In the following table, 6 films with (111) faces are compared by their density of states near the Fermi level, work function and net spin moment per atom. These values come from calculations with WC in SIESTA. The crystal structures used here had been relaxed beforehand with a different method, PBEsol.

| crystal | crystal structure | film | DOS within 0.2 eV of the Fermi level (states/eV per atom) | work function (eV) | net moment per atom (μB) |
|---|---|---|---|---|---|
| Rb2OsBr6(111) | Fm-3m | 17.9 Å | 0.574 | 4.82 | 0.222 |
| Mn2Ni3Pd3(111) | – | 8 Å, Pd at the surface | 1.045 | 5.16 | 1.183 |
| MnNi3(111) | – | 8 Å, Ni at the surface | 1.133 | 4.80 | 1.272 |
| Mn3Ge(111) | Cu3Au type | 6.2 Å | 1.316 | 4.45 | 1.377 |
| Mn2Co3Ni3(111) | – | 8 Å, Co at the surface | 1.224 | 4.93 | 1.645 |
| Fe3Pt(111) | Cu3Au type | 6.4 Å | 1.231 | 4.78 | 2.248 |

There is a general tendency for the net spin moment per atom and the density of states near the Fermi level to rise together, so a larger net spin moment per atom usually comes with a higher density of states near the Fermi level. Mn2Co3Ni3(111) departs from this tendency: its net spin moment per atom is larger than that of Mn3Ge(111) (1.645 μB against 1.377 μB), yet its density of states near the Fermi level is lower (1.224 states/eV per atom against 1.316 states/eV per atom).